### Survey of volume per atom, density and formation energy across crystals that contain molybdenum

The table below lists the volume per atom, density and formation energy of 9 crystals that contain molybdenum, calculated with r2SCAN+rVV10 in VASP.

| crystal | volume per atom (Å³) | density (g/cm³) | formation energy (eV/atom) |
|---|---|---|---|
| MoSnSe4 (P2/m) | 23.78 | 6.2 | -0.3826 |
| WMoSe4 (P3m1) | 20.43 | 8.1 | -0.4158 |
| TaMoS4 (Pmmn) | 18.84 | 6.0 | -1.1511 |
| TaMo3 (Fm-3m) | 16.08 | 12.1 | -0.1212 |
| NbMo3 (Fm-3m) | 16.08 | 9.8 | -0.0948 |
| RuMoSi (half-Heusler) | 16.05 | 7.8 | -0.2669 |
| TiMo3 (Fm-3m) | 15.53 | 9.0 | -0.1084 |
| CdMoTeO6 (P-42_1m) | 13.84 | 5.8 | -1.7286 |
| WMoO6 (Pmn2_1) | 12.26 | 6.4 | -2.1841 |

For most pairs of crystals in the table, the one with the higher density also has the higher formation energy. An exception is WMoO6. Its density (6.4 g/cm³) is higher than that of TaMoS4 (6.0 g/cm³), yet its formation energy, -2.1841 eV/atom, is lower than the -1.1511 eV/atom of TaMoS4. TaMo3 shows the highest density in the set, 12.1 g/cm³, while the lowest density, 5.8 g/cm³, is found for CdMoTeO6.